The elastic constant C33, Young's modulus and bulk modulus of 15 crystals that contain thallium were computed in the unnamed code at the PBEsol level and are listed here.

```
crystal     structure  C33 (GPa)  Young's modulus (GPa)  bulk modulus (GPa)
Tl3BiSe3          R3m       26.3                   22.7                  23
Na2TlAgO2        I4mm       48.3                   28.9                  39
TlAgHg2Te4      I-42m       52.0                   36.1                  41
LiIn2TlC2       P-6m2       55.0                   42.4                  41
NaIn2TlC2       P-6m2       56.6                   52.4                  51
TlAgSe2         I-42d       59.7                   35.5                  50
TlCuTe2         I-42d       60.0                   45.5                  46
TlCd2AgSe4      I-42m       60.6                   38.0                  51
InTlTe2        I4/mcm       62.0                   38.9                  27
KIn2TlC2        P-6m2       63.5                   67.6                  52
InTlS2       P6_3/mmc       85.5                   65.4                  54
GaTlCu2S4       I-42m       97.8                   75.8                  76
YTlO3             R32      160.0                  112.7                 137
VTl2CS          P-6m2      162.8                   69.0                  80
Zr2TlC       P6_3/mmc      227.1                  204.2                 128
```

Zr2TlC has the highest elastic constant C33, 227.1 GPa, while Tl3BiSe3 has the lowest, 26.3 GPa. Where the elastic constant C33 is higher, the Young's modulus is usually higher too. Compare TlCd2AgSe4 with NaIn2TlC2: the elastic constant C33 is 60.6 GPa against 56.6 GPa, while the Young's modulus is 38.0 GPa against 52.4 GPa, so TlCd2AgSe4 has the lower Young's modulus despite the higher elastic constant C33. TlAgSe2 and LiIn2TlC2 form a further exception. The elastic constant C33 of TlAgSe2, 59.7 GPa, is higher than the 55.0 GPa of LiIn2TlC2, but its Young's modulus, 35.5 GPa, is lower than the 42.4 GPa of LiIn2TlC2.